**Computed defect formation energy and outward shift of the neighbours of point defects in crystals that contain molybdenum**

The table below lists 19 point defects in crystals that contain molybdenum with their defect formation energy and outward shift of the neighbours, all calculated with r2SCAN in the unnamed code.

<table>
<tr><th>crystal</th><th>crystal structure</th><th>defect</th><th>defect formation energy (eV)</th><th>mean outward shift of neighbours (Å)</th></tr>
<tr><td>V2Mo8Si3Ge3</td><td>C2</td><td>Mo vacancy (9-fold site), cell of 31 atoms</td><td>1.56</td><td>-0.05</td></tr>
<tr><td>Nb3Mo13</td><td>Pm-3m</td><td>Nb vacancy, cell of 31 atoms</td><td>3.73</td><td>-0.04</td></tr>
<tr><td>NbMoN2</td><td>P-6m2</td><td>Mo-on-Nb antisite, cell of 48 atoms</td><td>1.81</td><td>-0.03</td></tr>
<tr><td>LaMo6S8</td><td>R-3</td><td>Mo vacancy, cell of 29 atoms</td><td>2.65</td><td>-0.02</td></tr>
<tr><td>W6Mo</td><td>C2/m</td><td>W vacancy (next to 2 Mo and 6 W), cell of 27 atoms</td><td>3.64</td><td>-0.02</td></tr>
<tr><td>ZrMo2</td><td>I4_1/amd</td><td>Zr vacancy, −0.8% biaxial strain in the (001) plane, cell of 23 atoms</td><td>5.23</td><td>-0.01</td></tr>
<tr><td>W3Mo5N8</td><td>Pm</td><td>W-on-Mo antisite (site 2 of 5), cell of 32 atoms</td><td>0.63</td><td>-0.01</td></tr>
<tr><td>RuMo2N3</td><td>Cmc2_1</td><td>Mo vacancy (site 2 of 2), cell of 35 atoms</td><td>1.02</td><td>-0.01</td></tr>
<tr><td>WMoSi3Ge</td><td>Amm2</td><td>W-on-Ge antisite, cell of 36 atoms</td><td>3.21</td><td>0.00</td></tr>
<tr><td>WMoS4</td><td>–</td><td>Mo-on-W antisite, sheet, cell of 36 atoms</td><td>-0.20</td><td>0.00</td></tr>
<tr><td>AgMo3</td><td>P2/m</td><td>Ag-on-Mo antisite (14-fold site), cell of 24 atoms</td><td>-0.60</td><td>0.01</td></tr>
<tr><td>TaWMoS6</td><td>–</td><td>S vacancy (next to 1 Ta and 2 W), sheet, cell of 26 atoms</td><td>3.38</td><td>0.01</td></tr>
<tr><td>TiMo8</td><td>I4/mmm</td><td>Ti-on-Mo antisite (next to 6 Mo and 2 Ti), cell of 27 atoms</td><td>-0.35</td><td>0.02</td></tr>
<tr><td>Al2Mo</td><td>P4/mmm</td><td>Al-on-Mo antisite, cell of 36 atoms</td><td>-0.56</td><td>0.03</td></tr>
<tr><td>MoSiC2</td><td>P3m1</td><td>Mo vacancy (site 2 of 2), cell of 31 atoms</td><td>3.36</td><td>0.03</td></tr>
<tr><td>CoRuMo2</td><td>P4/mmm</td><td>Ru-on-Co antisite, cell of 32 atoms</td><td>-0.27</td><td>0.03</td></tr>
<tr><td>Ta2Mo2AsP3</td><td>Cm</td><td>As-on-P antisite (site 3 of 3), cell of 24 atoms</td><td>0.78</td><td>0.05</td></tr>
<tr><td>Ba3SrMo4O16</td><td>P1</td><td>O vacancy (site 2 of 16), cell of 23 atoms</td><td>5.26</td><td>0.07</td></tr>
<tr><td>Ta2WMoC4</td><td>Amm2</td><td>Ta vacancy (site 1 of 2), cell of 23 atoms</td><td>4.83</td><td>0.13</td></tr>
</table>

Comparing the outward shift of the neighbours with the defect formation energy across the table shows no clear pattern.